### Crystals that contain bismuth: band gaps

Here are 16 crystals that contain bismuth together with their band gaps. These values are calculated, not measured: the method is r2SCAN+D4, and the program is VASP. Before these calculations, the crystal structures had been relaxed with PBE+D3(BJ). The mean atomic mass needs no calculation of the electronic structure. The formula is enough to give it.

| crystal | mean atomic mass (u) | band gap (eV) |
|---|---|---|
| Bi5SbSe6 (P3m1) | 136.7 | 0.000 |
| AuBiH4 (Cmmm) | 68.3 | 0.000 |
| BiSe (rock salt) | 144.0 | 0.000 |
| AuBiSeS (R3m) | 129.2 | 0.000 |
| BiSbSe3 (R3m) | 113.5 | 0.148 |
| GaBiTeSe2 (R3m) | 112.8 | 0.155 |
| BiSb3Te3Se3 (R3m) | 119.4 | 0.183 |
| BiSbTe2Se (P2_1/m) | 133.0 | 0.328 |
| Bi2Se3 (R-3m) | 131.0 | 0.425 |
| Bi2Te2Se (P2/m) | 150.4 | 0.541 |
| InBiTeSe2 (R3m) | 121.9 | 0.559 |
| Bi2SeS2 (P2/m) | 112.2 | 0.576 |
| Bi2Sb6Te6SeS5 (Pm) | 107.7 | 0.659 |
| BiSb3Te3S3 (Cm) | 105.3 | 0.678 |
| BiTeI (P2_1/c) | 154.5 | 1.374 |
| BiSCl (Pnma) | 92.2 | 2.082 |

The mean atomic mass and the band gap do not seem to follow each other here in any clear way. Splitting the table helps here. The 12 crystals that contain selenium average 0.298 eV in band gap, while the rest average 1.034 eV.